The table lists band gap, electron affinity and ionisation energy for 13 films with (111) faces, calculated with HSE06@PBE in GPAW. Geometries come from a prior relaxation with r2SCAN.

```json
[
  {"crystal": "K2Te(111)", "crystal structure": "antifluorite", "film": "4.8 Å", "band gap (eV)": 2.59, "electron affinity (eV)": 1.3, "ionisation energy (eV)": 3.91},
  {"crystal": "C(111)", "crystal structure": "diamond", "film": "22.6 Å, H-capped", "band gap (eV)": 3.18, "electron affinity (eV)": 0.7, "ionisation energy (eV)": 3.91},
  {"crystal": "K2S(111)", "crystal structure": "antifluorite", "film": "8.5 Å", "band gap (eV)": 2.90, "electron affinity (eV)": 1.0, "ionisation energy (eV)": 3.94},
  {"crystal": "Mg3P2(111)", "crystal structure": "Pn-3m", "film": "10.4 Å", "band gap (eV)": 2.06, "electron affinity (eV)": 2.6, "ionisation energy (eV)": 4.62},
  {"crystal": "Rb2TeCl6(111)", "crystal structure": "Fm-3m", "film": "18.3 Å", "band gap (eV)": 3.39, "electron affinity (eV)": 3.2, "ionisation energy (eV)": 6.62},
  {"crystal": "K2PtBr6(111)", "crystal structure": "Fm-3m", "film": "5.8 Å", "band gap (eV)": 2.62, "electron affinity (eV)": 4.5, "ionisation energy (eV)": 7.08},
  {"crystal": "Cs2SnBr6(111)", "crystal structure": "Fm-3m", "film": "6.2 Å", "band gap (eV)": 2.93, "electron affinity (eV)": 4.2, "ionisation energy (eV)": 7.11},
  {"crystal": "Rb2SnBr6(111)", "crystal structure": "Fm-3m", "film": "6.1 Å", "band gap (eV)": 2.84, "electron affinity (eV)": 4.4, "ionisation energy (eV)": 7.20},
  {"crystal": "Cs2SnCl6(111)", "crystal structure": "Fm-3m", "film": "12.4 Å", "band gap (eV)": 4.21, "electron affinity (eV)": 3.6, "ionisation energy (eV)": 7.81},
  {"crystal": "BaCl2(111)", "crystal structure": "fluorite", "film": "8.4 Å", "band gap (eV)": 6.61, "electron affinity (eV)": 1.5, "ionisation energy (eV)": 8.08},
  {"crystal": "CaCl2(111)", "crystal structure": "fluorite", "film": "15.3 Å", "band gap (eV)": 6.47, "electron affinity (eV)": 1.8, "ionisation energy (eV)": 8.29},
  {"crystal": "SrF2(111)", "crystal structure": "fluorite", "film": "9.9 Å", "band gap (eV)": 8.40, "electron affinity (eV)": 1.1, "ionisation energy (eV)": 9.49},
  {"crystal": "CdF2(111)", "crystal structure": "fluorite", "film": "9.3 Å", "band gap (eV)": 5.25, "electron affinity (eV)": 4.6, "ionisation energy (eV)": 9.89}
]
```

The largest band gap belongs to SrF2(111), at 8.40 eV. The smallest band gap belongs to Mg3P2(111), at 2.06 eV. Where the ionisation energy is higher, the band gap is mostly larger as well. Compared with C(111), K2PtBr6(111) has the higher ionisation energy (7.08 eV against 3.91 eV), yet its band gap of 2.62 eV is smaller than the 3.18 eV of C(111). Averaged over the 3 crystals that contain potassium, the band gap is 2.70 eV. Over the others it is 4.53 eV.